These 6 crystals of space group I4/mcm are listed with their band gap and net spin moment per atom, which we calculated with r2SCAN in the unnamed code. Structure relaxation was done first, with PBE, and the values here build on those structures. The mean atomic mass is not a calculated result. It follows directly from the formula.

```
crystal,mean atomic mass (u),band gap (eV),net moment per atom (μB)
CaMnF4,28.5,3.25,0.83
CdCuF4,42.0,2.09,0.17
ZnCuF4,34.2,1.88,0.17
SrRuO3,47.3,0.00,0.40
CrSb2,98.5,0.00,0.99
Fe2B,40.8,0.00,1.53
```

Averaged over the 3 crystals that contain fluorine, the band gap is 2.41 eV, against 0.00 eV for the rest. Band gap and mean atomic mass roughly move against each other: where the band gap is larger, the mean atomic mass is mostly lower. CdCuF4 breaks this: its band gap is larger than that of ZnCuF4, 2.09 eV against 1.88 eV, yet its mean atomic mass is higher, 42.0 u against 34.2 u.